Listed below are 18 crystals of 5 elements and their density, formation energy and band gap, each computed in the unnamed code with r2SCAN+rVV10.

```
crystal                density (g/cm³)  formation energy (eV/atom)  band gap (eV)
YScAl3GaN6 (C2)                    5.1                     −1.3737           2.19
Nb2WMoSe6S2 (Pm)                   6.7                     −0.9128           0.00
BaSrCa2N2Cl2 (R3m)                 3.9                     −1.7699           1.68
Al2GaSbAsP (P1)                    4.1                     −0.4479           1.41
NbW2MoSe4S4 (P-6m2)                7.0                     −0.8886           0.00
MnCdCu4Sn2S8 (Amm2)                4.6                     −0.6227           0.24
Sr2TiTaNi2As4 (C222)               6.7                     −0.8757           0.00
AlGa6InSb6As2 (Imm2)               5.4                     −0.2097           0.00
BaTa2Al2Pb3O12 (I4mm)              9.2                     −2.7021           2.01
Mg2Zn3CdSe3S3 (P31m)               4.2                     −1.0580           1.94
PH2C8OF3 (P-1)                     1.9                     −0.4211           1.52
Sc2GaInGe4Te10 (P3m1)              6.0                     −0.4712           0.00
CsRbK2Nb4O12 (I4/mmm)              5.5                     −2.7363           1.87
SrZrSnPbO6 (F-43m)                 7.2                     −2.6462           3.77
CoNiPdWSi8 (R3m)                   6.2                     −0.1860           0.00
Re2WTe2Se2S2 (P3m1)                9.0                     −0.2496           0.00
TiZn2Ni2SiO8 (Imm2)                5.4                     −2.1750           2.43
At2H2SeC6S2 (P-1)                  4.5                      0.2648           0.00
```

The formation energies range from −2.7363 eV/atom for CsRbK2Nb4O12 to 0.2648 eV/atom for At2H2SeC6S2. The band gaps roughly run against the formation energies, with the smaller band gaps found mostly among the crystals of higher formation energy. A counterexample is PH2C8OF3, whose formation energy (−0.4211 eV/atom) is higher than that of Nb2WMoSe6S2 (−0.9128 eV/atom) but whose band gap (1.52 eV) is larger than the value for Nb2WMoSe6S2 (0.00 eV). The mean formation energy is −2.1361 eV/atom among the 5 crystals that contain oxygen and −0.6770 eV/atom among those that do not.